# Data set on films with (110) faces, with density of states near the Fermi level, surface energy and work function

This entry records density of states near the Fermi level, surface energy and work function of 8 films with (110) faces. The values were calculated with PBE, using Quantum ESPRESSO 7.5.

| crystal | crystal structure | film | DOS within 0.2 eV of the Fermi level (states/eV per atom) | surface energy (J/m²) | work function (eV) |
|---|---|---|---|---|---|
| CoSi2(110) | fluorite | 11.4 Å | 0.5 | 1.680 | 4.9 |
| MnSb4(110) | C2/m | 11.8 Å | 0.5 | 0.655 | 4.6 |
| AlNi(110) | CsCl type | 10.2 Å | 0.5 | 1.556 | 4.8 |
| Pd(110) | fcc | 7.0 Å | 2.3 | 1.620 | 4.8 |
| Mo(110) | bcc | 17.9 Å | 0.8 | 2.920 | 4.6 |
| HfC(110) | rock salt | 8.2 Å | 0.4 | 3.593 | 3.8 |
| Fe3Co2Pt(110) | P4/mmm | 3.9 Å | 0.9 | 2.175 | 4.8 |
| AlNiAg(110) | I4mm | 6.4 Å | 0.4 | 1.181 | 4.6 |

Of the crystals listed, HfC(110) had the highest surface energy, 3.593 J/m², and MnSb4(110) the lowest surface energy, 0.655 J/m². The work function and the surface energy did not follow each other in any clear way here.